The following table contains calculated volume per atom and density for 18 elemental crystals. All calculations used PBEsol and were run in VASP.

| crystal | structure | volume per atom (Å³) | density (g/cm³) |
|---|---|---|---|
| Sb | hcp | 26.05 | 7.8 |
| K | diamond | 96.36 | 0.7 |
| Tl | bcc | 28.58 | 11.9 |
| Sr | Pm | 51.45 | 2.8 |
| Mn | bcc | 10.38 | 8.8 |
| Al | bcc | 16.56 | 2.7 |
| H | P6_3/mmc | 16.15 | 0.1 |
| Cr | bcc | 11.12 | 7.8 |
| Ni | bcc | 10.37 | 9.4 |
| Al | C2/c | 17.33 | 2.6 |
| Na | Cmcm | 36.49 | 1.0 |
| Tl | P6_3/mmc | 28.37 | 12.0 |
| P | fcc | 13.96 | 3.7 |
| Ge | R3 | 20.89 | 5.8 |
| Ga | bcc | 17.78 | 6.5 |
| Cd | P6_3/mmc | 20.95 | 8.9 |
| Be | Cmcm | 7.87 | 1.9 |
| S | R-3 | 22.90 | 2.3 |

The density ranges from 0.1 g/cm³ for H to 12.0 g/cm³ for Tl (P6_3/mmc). We find no consistent trend linking the density to the volume per atom among the entries listed. Densities are computed as the ratio of mean atomic mass (u) to volume per atom (Å³), multiplied by 1.6605 to give values in g/cm³.